## Band gap and density of crystals that contain sulfur

In this section we look at 13 crystals that contain sulfur, whose band gap and density were calculated with HSE06 in VASP and are given in the table below.

| crystal | structure | band gap (eV) | density (g/cm³) |
|---|---|---|---|
| Pb2SeS | P-3m1 | 0.8 | 7.813 |
| PbS | rock salt | 0.9 | 7.482 |
| ZrS | rock salt | 0.0 | 5.866 |
| LaLuS3 | Pnma | 3.4 | 5.572 |
| ScAg2SbS4 | P2/m | 1.0 | 5.193 |
| CdCu2GeS4 | Aem2 | 1.5 | 4.524 |
| ZnCu3S4 | P-43m | 0.0 | 4.411 |
| Be4CdSe3S2 | I-4m2 | 3.0 | 4.187 |
| MgZn3Se2S2 | R3m | 2.7 | 4.136 |
| CaWS4 | I4_1/a | 1.7 | 3.962 |
| GeS2 | P3_121 | 3.1 | 3.230 |
| Be4SO3 | P-43m | 4.0 | 2.827 |
| MgS | P4_2/mnm | 4.5 | 1.981 |

In the table, Pb2SeS has the highest density and MgS the lowest, with values of 7.813 g/cm³ and 1.981 g/cm³ respectively. The table suggests that the band gap generally runs against the density: crystals whose density is higher mostly have a band gap that is smaller. The tendency does not hold for LaLuS3 and CaWS4. With a higher density (5.572 g/cm³ against 3.962 g/cm³), LaLuS3 still has a larger band gap (3.4 eV against 1.7 eV). The crystals PbS and ZnCu3S4 also go against the tendency. With 7.482 g/cm³ against 4.411 g/cm³, PbS has the higher density of the two, but its band gap (0.9 eV) is larger than the 0.0 eV of ZnCu3S4.